Calculations with PBEsol, run in VASP 6.6.1, provide the minimum direct gap and electron affinity of the 9 films with (11-20) faces listed below.

\begin{tabular}{lrrrr}
\hline
crystal & crystal structure & film & minimum direct gap (eV) & electron affinity (eV) \\
\hline
MgScGaO4(11-20) & R3m & 8.2 Å & 3.048 & 2.68 \\
Al2AsP(11-20) & P3m1 & 3.9 Å & 2.184 & 3.81 \\
MgCdSeS(11-20) & R3m & 6.2 Å & 2.156 & 3.74 \\
Zn2PI(11-20) & R3m & 8.1 Å & 1.934 & 3.53 \\
AlGa4As5(11-20) & R3m & 8.0 Å & 1.355 & 4.13 \\
Al5As3P2(11-20) & R3m & 7.9 Å & 1.338 & 4.41 \\
AlGaHgO4(11-20) & R3m & 7.8 Å & 1.290 & 5.46 \\
Pb2TeSe(11-20) & R-3m & 9.0 Å & 0.911 & 3.86 \\
GaIn2P3(11-20) & P3m1 & 6.1 Å & 0.794 & 4.77 \\
\hline
\end{tabular}

As a rule, those crystals whose minimum direct gap is larger have an electron affinity that is smaller. An exception is Al2AsP(11-20) compared with Zn2PI(11-20). Its minimum direct gap is larger: 2.184 eV versus 1.934 eV. Its electron affinity is larger: 3.81 eV versus 3.53 eV. Similarly, whereas Al5As3P2(11-20) has a larger minimum direct gap than Pb2TeSe(11-20) (1.338 eV and 0.911 eV respectively), the electron affinity of Al5As3P2(11-20) is larger than that of Pb2TeSe(11-20), with values of 4.41 eV and 3.86 eV. At the upper end of the range of electron affinities stands AlGaHgO4(11-20) with 5.46 eV, and at the lower end MgScGaO4(11-20) with 2.68 eV.